# Point defects in crystals that contain arsenic: outward shift of the neighbours and maximum atomic spin moment

The table below gathers 8 point defects in crystals that contain arsenic and gives their outward shift of the neighbours and maximum atomic spin moment, all calculated with PBE in VASP.

```
crystal     crystal structure                                                                 defect  mean outward shift of neighbours (Å)  max. spin moment of an atom (μB)
AlGa5As5P                  Pm                      As-on-Ga antisite (site 5 of 5), cell of 24 atoms                                  0.11                             0.008
Al5AsP4                   I-4                                    Al-on-As antisite, cell of 40 atoms                                  0.11                             0.160
AlAs              zinc blende                                    Al-on-As antisite, cell of 32 atoms                                  0.10                             0.149
Co2Cu2SbAs               P4mm                                           As vacancy, cell of 23 atoms                                 -0.05                             0.000
K2SnAs2S6                 P-3                                            K vacancy, cell of 32 atoms                                 -0.07                             0.043
Al4AsP3                 P-4m2  As vacancy, +1.5% biaxial strain in the (001) plane, cell of 31 atoms                                 -0.18                             0.046
GaInSbAs                  R3m                                           In vacancy, cell of 27 atoms                                 -0.23                             0.211
AlIn2As3                I-4m2                                           In vacancy, cell of 29 atoms                                 -0.34                             0.074
```

The As vacancy in Co2Cu2SbAs has the smallest maximum atomic spin moment in the table (0.000 μB), and the In vacancy in GaInSbAs the largest (0.211 μB). In this set of crystals, the maximum atomic spin moment does not appear to depend in any clear way on the outward shift of the neighbours.